### Computed Poisson's ratio, mean nearest-neighbour distance and elastic constant C13 for crystals of three elements

This table contains Poisson's ratio, mean nearest-neighbour distance and elastic constant C13 of 11 crystals of three elements, computed at the SevenNet-l3i5 level with SevenNet.

\begin{tabular}{lrrr}
\hline
crystal & Poisson's ratio & mean nearest-neighbour distance (Å) & C13 (GPa) \\
\hline
GaInS2 (P4/mmm) & 0.33 & 2.73 & 36 \\
AlInO3 (R3) & 0.28 & 1.97 & 65 \\
CdCuO2 (R3m) & 0.43 & 2.05 & 80 \\
MnCrS2 (P4/mmm) & 0.30 & 2.52 & 40 \\
ScInO3 (R32) & 0.33 & 2.12 & 112 \\
ThAsTe (P4/nmm) & 0.34 & 3.12 & 52 \\
CdSbO3 (R3) & 0.37 & 2.11 & 65 \\
ZnSiN2 (P3m1) & 0.31 & 1.79 & 101 \\
K5AgSe3 (P-62m) & 0.38 & 3.02 & 3 \\
TiNbC (P3m1) & 0.28 & 2.15 & 78 \\
Fe6SiSn (R-3m) & 0.37 & 2.41 & 97 \\
\hline
\end{tabular}

Crystals with a larger mean nearest-neighbour distance mostly have a lower elastic constant C13. Not all crystals follow this pattern. For Fe6SiSn, the mean nearest-neighbour distance is 2.41 Å and thus larger than the 1.97 Å of AlInO3, while the elastic constant C13 of Fe6SiSn (97 GPa) is higher than that of AlInO3 (65 GPa). Against the tendency as well, an elastic constant C13 of 112 GPa is computed for ScInO3, which is higher than the 80 GPa of CdCuO2, although the mean nearest-neighbour distance of ScInO3 (2.12 Å) is larger than that of CdCuO2 (2.05 Å). The crystals ScInO3 and CdSbO3 have nearly the same mean nearest-neighbour distance (2.12 Å and 2.11 Å) but clearly different values of elastic constant C13 (112 GPa and 65 GPa). The mean nearest-neighbour distance is largest for ThAsTe and smallest for ZnSiN2, with values of 3.12 Å and 1.79 Å respectively.